Table of density of states near the Fermi level and density for crystals that contain nitrogen

This table records the density of states near the Fermi level and density calculated for 7 crystals that contain nitrogen. Quantum ESPRESSO was used with PBEsol throughout.

| crystal | structure | DOS within 0.2 eV of the Fermi level (states/eV per atom) | density (g/cm³) |
|---|---|---|---|
| Nb3CN | R3m | 0.54 | 8.13 |
| Ti4NbN5 | Immm | 0.42 | 6.16 |
| Ga3Sb2N | I-4m2 | 0.33 | 5.95 |
| Hf4CN3 | R-3m | 0.27 | 13.74 |
| Sc2MnSiN4 | P-6m2 | 0.25 | 4.18 |
| HfCrN2 | Pmm2 | 0.22 | 11.00 |
| NbVN2 | Pmm2 | 0.14 | 7.47 |

The densities of states near the Fermi level did not follow the densities in any clear way. The highest density in the table, 13.74 g/cm³, was found for Hf4CN3. The lowest, 4.18 g/cm³, was found for Sc2MnSiN4.